Hydrogen interstitials: calculated maximum gap near the Fermi level and maximum shift of a host atom

The following table reports the maximum gap near the Fermi level and maximum shift of a host atom of 9 hydrogen interstitials. All values were computed at the PBE+D3(BJ) level with GPAW 26.7.0.

<table>
<tr><th>crystal</th><th>crystal structure</th><th>defect</th><th>max. gap near the Fermi level (eV)</th><th>max. shift of a host atom (Å)</th></tr>
<tr><td>BiF5</td><td>I4/m</td><td>H interstitial, cell of 25 atoms</td><td>3.501</td><td>0.40</td></tr>
<tr><td>PbI2</td><td>CdI2 type</td><td>H interstitial, −0.75% biaxial strain in the (0001) plane, cell of 28 atoms</td><td>1.448</td><td>0.31</td></tr>
<tr><td>Ga8Se7S</td><td>P3m1</td><td>H interstitial, cell of 49 atoms</td><td>0.714</td><td>0.50</td></tr>
<tr><td>Ga7InSe8</td><td>P3m1</td><td>H interstitial, cell of 49 atoms</td><td>0.661</td><td>0.40</td></tr>
<tr><td>GaSe</td><td>R3m</td><td>H interstitial, cell of 29 atoms</td><td>0.639</td><td>0.54</td></tr>
<tr><td>Hf4TiS10</td><td>C2/m</td><td>H interstitial, cell of 31 atoms</td><td>0.533</td><td>0.15</td></tr>
<tr><td>WSe2</td><td>P6_3/mmc</td><td>H interstitial, +0.8% biaxial strain in the (0001) plane, cell of 25 atoms</td><td>0.533</td><td>0.09</td></tr>
<tr><td>MoSeS</td><td>P-6m2</td><td>H interstitial, cell of 25 atoms</td><td>0.505</td><td>0.05</td></tr>
<tr><td>W2Mo2Se3S5</td><td>P3m1</td><td>H interstitial, cell of 37 atoms</td><td>0.217</td><td>0.05</td></tr>
</table>

Among the crystals considered, the H interstitial in BiF5 has the largest maximum gap near the Fermi level (3.501 eV) and the H interstitial in W2Mo2Se3S5 the smallest (0.217 eV). Crystals with a larger maximum shift of a host atom tend to have a larger maximum gap near the Fermi level as well.

One departure from the trend involves the H interstitial in GaSe and the H interstitial in PbI2: the H interstitial in GaSe has the larger maximum shift of a host atom of the two (0.54 Å versus 0.31 Å) but the smaller maximum gap near the Fermi level (0.639 eV versus 1.448 eV). Those 6 crystals that contain selenium show a mean maximum gap near the Fermi level of 0.545 eV, whereas the others show 1.827 eV.